The table lists the lattice parameter c, density of states near the Fermi level and mean nearest-neighbour distance of 8 crystals of space group P4/mbm, calculated with r2SCAN+rVV10 in VASP.

\begin{tabular}{lrrr}
\hline
crystal & c (Å) & DOS within 0.2 eV of the Fermi level (states/eV per atom) & mean nearest-neighbour distance (Å) \\
\hline
Zr2TiSi2 & 3.7460 & 0.913 & 2.59 \\
Lu2Pd2Sn & 3.5970 & 0.461 & 2.81 \\
Lu2Pd2Pb & 3.5624 & 0.496 & 2.85 \\
TiNb2Si2 & 3.4953 & 0.246 & 2.51 \\
TiTa2Si2 & 3.4907 & 0.248 & 2.50 \\
Al2Mo3 & 3.3389 & 0.740 & 2.53 \\
Mo3B2 & 3.1416 & 0.462 & 2.19 \\
Mo3C2 & 2.9447 & 0.615 & 2.24 \\
\hline
\end{tabular}

- A larger lattice parameter c tends to go with a larger mean nearest-neighbour distance.
- Zr2TiSi2 breaks the pattern relative to Lu2Pd2Pb. Its lattice parameter c is larger (3.7460 Å against 3.5624 Å), and still its mean nearest-neighbour distance is smaller (2.59 Å against 2.85 Å).
- Mo3B2 shows the smallest mean nearest-neighbour distance, 2.19 Å, and Lu2Pd2Pb the largest, 2.85 Å.